All lattice parameter a and lattice parameter b values for the 8 crystals of space group C222 that contain oxygen below were calculated in SIESTA 5.4.2 at the PBEsol level.

| crystal | a (Å) | b (Å) |
|---|---|---|
| Zr3HfO8 | 5.65 | 10.6328 |
| Zr2TiSnO8 | 5.56 | 10.5483 |
| ZrHfGe2O8 | 5.42 | 10.2767 |
| ZrHfTa2O8 | 5.68 | 9.9275 |
| ZrTi3O8 | 5.41 | 9.9013 |
| ZrHfSi2O8 | 5.27 | 9.8331 |
| Si2GeO6 | 5.15 | 8.9915 |
| Ge2CO6 | 4.98 | 8.6103 |

There is a general tendency for the lattice parameter b to be larger in crystals whose lattice parameter a is larger. The tendency does not hold for every pair. ZrHfTa2O8 has the larger lattice parameter a (5.68 Å against 5.56 Å for Zr2TiSnO8), yet its lattice parameter b of 9.9275 Å is smaller than that of Zr2TiSnO8, at 10.5483 Å.

The lattice parameter b is largest for Zr3HfO8, at 10.6328 Å, and smallest for Ge2CO6, at 8.6103 Å. Averaged over the 3 entries that contain germanium, the lattice parameter b is 9.2928 Å, compared with 10.1686 Å for the rest.